**Crystals that contain gallium, calculated mean nearest-neighbour distance, band gap and effective hole mass**

The following values of mean nearest-neighbour distance, band gap and effective hole mass were calculated for 8 crystals that contain gallium with PBEsol, using VASP. No calculation is involved in the mean atomic mass, which is determined by the formula.

```
crystal         structure  mean nearest-neighbour distance (Å)  mean atomic mass (u)  band gap (eV)  hole mass (mₑ)
AlGa3In2AsP5           Cm                               2.3981                 57.97           0.99           0.222
Ga8As5P3               P2                               2.3917                 64.08           0.92           0.129
YSc2Ga2N5            Immm                               2.1732                 38.83           0.77           0.398
GaN           zinc blende                               1.9470                 41.87           1.73           0.352
ZnGa2GeO6            I4/m                               1.8798                 37.34           0.38           0.827
Al3Ga3As5N           P31m                               2.2222                 56.56           0.59           0.177
AlGaAg2Te4             Pc                               2.6603                102.86           0.55           0.152
Y2ScGaN4             P2/m                               2.2484                 43.56           0.42           0.327
```

No consistent relation between the effective hole mass and the band gap is apparent here. The band gap ranges from 0.38 eV for ZnGa2GeO6 to 1.73 eV for GaN.

With PBEsol, calculated band gaps are typically below the measured values.